Using SIESTA 5.4.2 at the PBEsol level, we computed the surface energy, electron affinity and ionisation energy of 16 films that contain scandium. The table collects these results.

```
crystal          crystal structure    film  surface energy (J/m²)  electron affinity (eV)  ionisation energy (eV)
Sc2O3(10-11)                  R-3c   6.6 Å                   1.11                     3.3                    7.72
ScTaO4(001)                   P2/c   7.6 Å                   1.62                     3.3                    6.30
ScGaO3(10-10)             P6_3/mmc   5.7 Å                   0.98                     4.2                    5.63
ScAlInN3(11-20)               P3m1   9.4 Å                   2.29                     3.7                    4.07
Sc3AlInN5(010)                  Cm   8.9 Å                   1.22                     2.5                    4.00
Sc3GaIn2N6(010)               C2/m   9.6 Å                   2.14                     3.2                    3.93
ScPdSb(110)           half-Heusler   4.4 Å                   1.36                     3.3                    3.88
ScInN2(11-20)                 R-3m   8.1 Å                   2.34                     3.7                    3.78
Sc3In2N5(100)                 C2/m  18.6 Å                   3.07                     3.3                    3.68
ScAlN2(110)                 P4/mmm  17.2 Å                   1.26                     2.6                    3.56
ScN(001)                 rock salt   6.8 Å                   1.47                     3.2                    3.27
YSc2InN4(010)                 C2/m   8.2 Å                   2.49                     2.6                    3.25
ScCoTe(110)           half-Heusler   6.3 Å                   1.47                     3.2                    3.23
YSc2N3(10-10)                P-3m1  11.3 Å                   3.25                     3.1                    3.17
Sc2CS(11-20)                  P3m1   5.6 Å                   1.03                     2.0                    3.16
Y2Sc3N5(010)                  Immm   7.0 Å                   1.25                     3.0                    3.09
```

The surface energy ranges from 0.98 J/m² for ScGaO3(10-10) to 3.25 J/m² for YSc2N3(10-10). In this table the surface energy and the ionisation energy show no clear relation to each other. Among the crystals that contain nitrogen, 10 in number, the surface energy averages 2.08 J/m². The other crystals average 1.26 J/m².